## Calculated substitution energy and distance to the site's neighbours of mercury-doped crystals

In this section I turn to 11 mercury-doped crystals. Their substitution energy and distance to the site's neighbours, as listed below, come from calculations with SevenNet-0+D3(BJ) that I carried out in SevenNet 0.13.0.

```
crystal	crystal structure	defect	substitution energy (eV)	mean distance to neighbours (Å)
InAlSb2	R3m	Hg-doped, cell of 28 atoms	0.28	2.81
Al4GaSb5	Imm2	Hg-doped, cell of 30 atoms	0.39	2.78
GaInAs2	Amm2	Hg-doped, cell of 32 atoms	0.96	2.61
ZnCd3Se4	P-43m	Hg-doped, cell of 32 atoms	0.98	2.68
Ga4TeSe3	P3m1	Hg-doped, cell of 32 atoms	1.09	2.77
GaSe	R3m	Hg-doped, cell of 28 atoms	1.14	2.65
GaP	wurtzite	Hg-doped, cell of 36 atoms	1.37	2.50
Al2Ga3InN6	P-4m2	Hg-doped, cell of 48 atoms	2.64	2.21
ScIn3N4	Pm-3m	Hg-doped, cell of 32 atoms	5.74	2.48
Sc4AlN5	R-3m	Hg-doped, cell of 40 atoms	6.09	2.31
AlBiO3	R3c	Hg-doped, cell of 40 atoms	8.59	2.30
```

The substitution energy ranges from 0.28 eV for Hg-doped InAlSb2 to 8.59 eV for Hg-doped AlBiO3. On the whole, crystals with a larger distance to the site's neighbours have a lower substitution energy, although there are exceptions. A counterexample: Hg-doped Ga4TeSe3 (distance to the site's neighbours 2.77 Å, substitution energy 1.09 eV) and Hg-doped GaInAs2 (distance to the site's neighbours 2.61 Å, substitution energy 0.96 eV). The distance to the site's neighbours of Hg-doped Ga4TeSe3 is larger, yet its substitution energy is higher. I have separated the 6 crystals that contain gallium from the rest. Their mean substitution energy is 1.27 eV, against 4.34 eV for the others. Hg-doped GaP and Hg-doped ScIn3N4 have nearly the same distance to the site's neighbours, 2.50 Å and 2.48 Å, but clearly different substitution energies: 1.37 eV and 5.74 eV. For the defect energies, I take the pure elements as the source and sink of atoms and consider only neutral defects.